The table lists the transverse speed of sound, lattice parameter a and bulk modulus of 18 crystals of the Cu3Au type, calculated with MACE-MPA-0 in MACE.

```
crystal,transverse speed of sound (km/s),a (Å),bulk modulus (GPa)
YAl3,4.1,4.2664,73.7
Ni3Si,3.5,3.5057,210.1
Mg3Al,3.3,4.3778,47.0
LuAl3,3.3,4.1962,80.0
VRu3,3.2,3.8071,262.5
Fe3Mo,2.6,3.5943,173.4
LaGa3,2.5,4.4696,56.2
ScZr3,2.4,4.5237,72.0
NiPt3,2.0,3.8817,240.2
CuPt3,2.0,3.8886,219.0
AgPd3,2.0,3.9987,127.7
GaPt3,1.9,3.9430,212.3
AgPt3,1.8,3.9905,186.2
SrSn3,1.7,4.8763,35.5
Li3Hg,1.6,4.1359,27.3
AuPt3,1.5,4.0101,208.8
SrPb3,1.3,5.0457,31.1
NaPb3,1.2,4.9230,33.4
```

VRu3 has the highest bulk modulus in the table, at 262.5 GPa, and Li3Hg the lowest, at 27.3 GPa. The bulk modulus broadly decreases as the lattice parameter a increases across the table.

ScZr3 is an exception: its lattice parameter a is larger than that of Li3Hg (4.5237 Å against 4.1359 Å), yet its bulk modulus is higher (72.0 GPa against 27.3 GPa). The 5 crystals that contain platinum have a mean bulk modulus of 213.3 GPa, the others one of 94.6 GPa. Replacing one element by its heavier group neighbours does not shift the bulk modulus steadily either way: CuPt3 219.0 GPa, AgPt3 186.2 GPa, AuPt3 208.8 GPa.